For 11 crystals that contain ruthenium, we calculated the basal-plane product of resistivity and mean free path and formation energy with PBEsol, using VASP 6.6.1, and the results are collected in the table below.

| crystal | basal-plane product of resistivity and mean free path (×10⁻¹⁶ Ω m²) | formation energy (eV/atom) |
|---|---|---|
| RuMoN (P4/nmm) | 7.018 | 0.23 |
| NiRu (P-3m1) | 5.606 | 0.10 |
| NiRuGe (P4/nmm) | 9.099 | -0.14 |
| Ti2CuRu (P4mm) | 10.441 | -0.20 |
| AlRu (WC type) | 11.743 | -0.45 |
| Ti3Ru2W (P4/mmm) | 7.787 | -0.49 |
| Sc2TiRu3 (P-3m1) | 8.158 | -0.57 |
| Al2CoRu (P4/mmm) | 9.531 | -0.62 |
| Al3CoNiRu (P3m1) | 12.941 | -0.65 |
| HfRu (CsCl type) | 19.642 | -0.79 |
| LuRu2Si2 (I4/mmm) | 14.925 | -0.89 |

The formation energy and the basal-plane product of resistivity and mean free path largely run against each other, so a higher formation energy mostly comes with a smaller basal-plane product of resistivity and mean free path. The trend does not hold for Ti2CuRu and Sc2TiRu3. Although the formation energy of Ti2CuRu, -0.20 eV/atom, is higher than that of Sc2TiRu3, -0.57 eV/atom, its basal-plane product of resistivity and mean free path is larger, at 10.441 ×10⁻¹⁶ Ω m² against 8.158 ×10⁻¹⁶ Ω m². NiRuGe and Ti3Ru2W likewise do not follow the pattern: with a formation energy of -0.14 eV/atom, NiRuGe lies above Ti3Ru2W at -0.49 eV/atom, but the basal-plane product of resistivity and mean free path of NiRuGe, 9.099 ×10⁻¹⁶ Ω m², is larger than the 7.787 ×10⁻¹⁶ Ω m² found for Ti3Ru2W.